For 15 crystals that contain tin, the bulk modulus, longitudinal speed of sound and Young's modulus were calculated with PBEsol, using VASP 6.6.1. The results are given in the table below.

| crystal | structure | bulk modulus (GPa) | longitudinal speed of sound (km/s) | Young's modulus (GPa) |
|---|---|---|---|---|
| Au3Sn | Cu3Au type | 128 | 2.92 | 16.91 |
| TiSiGeSnO8 | P1 | 11 | 2.99 | 25.55 |
| Ag2HgSnSe4 | I-42m | 54 | 3.33 | 36.74 |
| SnS | WC type | 51 | 3.64 | 40.92 |
| RbSnAs | P6_3mc | 27 | 3.24 | 41.36 |
| Zn3SnSe2S2 | Cmm2 | 49 | 3.86 | 48.43 |
| Ba6GeSnO2 | Fm-3m | 42 | 3.71 | 67.42 |
| Si2GeSn | Fmm2 | 64 | 5.14 | 82.73 |
| ZnSnP2 | I-42d | 73 | 5.27 | 102.90 |
| Si5GeSn2 | P-42m | 73 | 5.81 | 113.68 |
| HfTi2SnO8 | P2 | 184 | 6.61 | 135.05 |
| Sn3PbO8 | Immm | 175 | 6.01 | 193.57 |
| WSn3O8 | Immm | 162 | 5.99 | 207.66 |
| ZnIrRuSn | P4mm | 213 | 4.97 | 230.73 |
| SiGeSn2O8 | Imm2 | 209 | 7.42 | 254.65 |

The highest longitudinal speed of sound in the table belongs to SiGeSn2O8 (7.42 km/s), and the lowest belongs to Au3Sn (2.92 km/s). The Young's modulus and the longitudinal speed of sound mostly move in the same direction. A crystal with a higher Young's modulus usually also has a higher longitudinal speed of sound. Compare ZnIrRuSn and Si5GeSn2: the Young's modulus is higher for ZnIrRuSn (230.73 GPa as opposed to 113.68 GPa), yet the longitudinal speed of sound of ZnIrRuSn is lower, at 4.97 km/s against 5.81 km/s.

The calculations do not establish that every crystal here can be made, and a few exist only on paper.